Below are the density, volume per atom and formation energy of 9 crystals that contain barium, obtained from SevenNet-0 calculations in SevenNet 0.13.0.

```
crystal     structure  density (g/cm³)  volume per atom (Å³)  formation energy (eV/atom)
BaSrRuSnO6        I-4              6.5                13.784                     -1.9590
BaHf3O6        P4/mmm              9.1                14.084                     -2.8636
BaNaHfBiO6      F-43m              7.2                14.769                     -2.2574
BaZrNi2Sb2        R3m              6.6                24.816                     -0.7125
Ba2TiNbSe6      P-3m1              5.5                26.759                     -1.4238
Ba3Zr2S7       I4/mmm              4.1                27.390                     -1.8770
BaSe        rock salt              4.9                36.829                     -2.1080
Ba3Zr2Te7      I4/mmm              5.5                37.722                     -1.3107
Ba3N         P6_3/mcm              3.7                47.422                     -0.3930
```

Among these crystals, the volume per atom is largest for Ba3N (47.422 Å³) and smallest for BaSrRuSnO6 (13.784 Å³). The volume per atom broadly decreases as the density increases across the table.

BaNaHfBiO6 is an exception: its density is higher than that of BaSrRuSnO6 (7.2 g/cm³ against 6.5 g/cm³), yet its volume per atom is larger (14.769 Å³ against 13.784 Å³). The higher density of BaNaHfBiO6 relative to BaSrRuSnO6, despite its larger volume per atom, follows from its heavier atoms: the mean atomic mass is 64.38 u for BaNaHfBiO6 and 54.07 u for BaSrRuSnO6. As density is mean atomic mass divided by volume per atom, the heavier atoms decide the comparison. Crystals that contain oxygen, 3 in number, average 14.212 Å³ in volume per atom, while the remainder average 33.490 Å³.